For 12 lithium-doped crystals, the table gives the change in volume per atom, substitution energy, maximum gap near the Fermi level and distance to the site's neighbours as calculated with PBEsol in Quantum ESPRESSO.

\begin{tabular}{lrrrrrr}
\hline
crystal & crystal structure & defect & change in volume (\%) & substitution energy (eV) & max. gap near the Fermi level (eV) & mean distance to neighbours (Å) \\
\hline
ZnCd2Te3 & P3m1 & Li-doped, cell of 24 atoms & -0.06 & -0.228 & 0.9 & 2.70 \\
Na2Ta4O11 & R-3c & Li-doped, cell of 34 atoms & 0.08 & 0.024 & 3.5 & 2.54 \\
Zn2Cd2SeS3 & P3m1 & Li-doped, cell of 32 atoms & -0.42 & -0.036 & 1.2 & 2.41 \\
CdS & wurtzite & Li-doped, cell of 36 atoms & -1.31 & 0.133 & 1.2 & 2.41 \\
NaF & rock salt & Li-doped, cell of 32 atoms & -2.06 & -0.184 & 6.2 & 2.20 \\
Mg3ZnO4 & Pm-3m & Li-doped, cell of 32 atoms & -1.18 & -0.184 & 3.3 & 2.15 \\
MgZnO2 & P4/mmm & Li-doped, −1.5\% biaxial strain in the (001) plane, cell of 32 atoms & -0.87 & -0.420 & 2.2 & 2.13 \\
NaHF2 & R-3m & Li-doped, cell of 32 atoms & -3.95 & -0.153 & 6.9 & 2.12 \\
InGaZnO4 & R3m & Li-doped, cell of 28 atoms & -0.55 & 0.929 & 1.7 & 2.01 \\
MgZn2O3 & P3m1 & Li-doped, cell of 36 atoms & -0.84 & 3.317 & 1.4 & 1.98 \\
MnCuO2 & P-1 & Li-doped, cell of 32 atoms & 0.12 & -2.034 & 0.5 & 1.82 \\
C & diamond & Li-doped, cell of 54 atoms & 1.65 & 8.036 & 2.0 & 1.79 \\
\hline
\end{tabular}

Here the substitution energy gives no clear guide to the distance to the site's neighbours. The defects are neutral, and their energies refer to atoms exchanged with the pure elements.